Using the unnamed code with PBEsol, distance to the site's neighbours and density of states near the Fermi level were computed for 12 tungsten-doped crystals, and these values make up the table below.

```
crystal     crystal structure                     defect  mean distance to neighbours (Å)  DOS within 0.4 eV of the Fermi level (states/eV per atom)
Au5Sn                     R32  W-doped, cell of 24 atoms                            2.895                                                      0.387
Al5Mo                    R-3c  W-doped, cell of 48 atoms                            2.773                                                      0.259
VRu                 CsCl type  W-doped, cell of 32 atoms                            2.705                                                      1.373
CrIr3              Cu3Au type  W-doped, cell of 32 atoms                            2.695                                                      0.737
TaNbP2                     Cm  W-doped, cell of 36 atoms                            2.491                                                      0.220
Zr2Hf3N5                 R-3m  W-doped, cell of 30 atoms                            2.244                                                      0.318
Hf2Ti2NbN5                R3m  W-doped, cell of 40 atoms                            2.193                                                      0.381
Nb4N3                  I4/mmm  W-doped, cell of 35 atoms                            2.160                                                      0.390
Ta2GaC               P6_3/mmc  W-doped, cell of 32 atoms                            2.133                                                      0.361
HfTiN2                  P-6m2  W-doped, cell of 36 atoms                            2.132                                                      0.300
MoSnO4                 I4_1md  W-doped, cell of 24 atoms                            1.969                                                      0.316
NbV3O8                   C2/m  W-doped, cell of 48 atoms                            1.927                                                      0.519
```

If the crystals are sorted by distance to the site's neighbours, the density of states near the Fermi level column does not follow in any clear way. Of all entries, W-doped Au5Sn shows the largest distance to the site's neighbours (2.895 Å), while W-doped NbV3O8 shows the smallest (1.927 Å). Similar distance to the site's neighbours does not guarantee similar density of states near the Fermi level, as W-doped VRu (2.705 Å, 1.373 states/eV per atom) and W-doped CrIr3 (2.695 Å, 0.737 states/eV per atom) show.